For 11 crystals of space group P-1, volume per atom and density were calculated with PBE using the unnamed plane-wave code. The results are given below.

```
crystal,volume per atom (Å³),density (g/cm³)
Na,36.94,1.03
Si4P,15.86,3.00
TiTaAlWC4,10.36,9.77
AlCu,14.11,5.33
Nb,18.05,8.55
Sr,54.98,2.65
In,27.45,6.95
Mg,23.24,1.74
Pb,32.22,10.68
Hg,30.97,10.76
C2N,6.31,3.34
```

The volume per atom ranges from 6.31 Å³ for C2N to 54.98 Å³ for Sr. Within this set, volume per atom does not follow density in any clear way. The relation used throughout: density = mean atomic mass / volume per atom, times 1.6605 to convert from u/Å³ to g/cm³.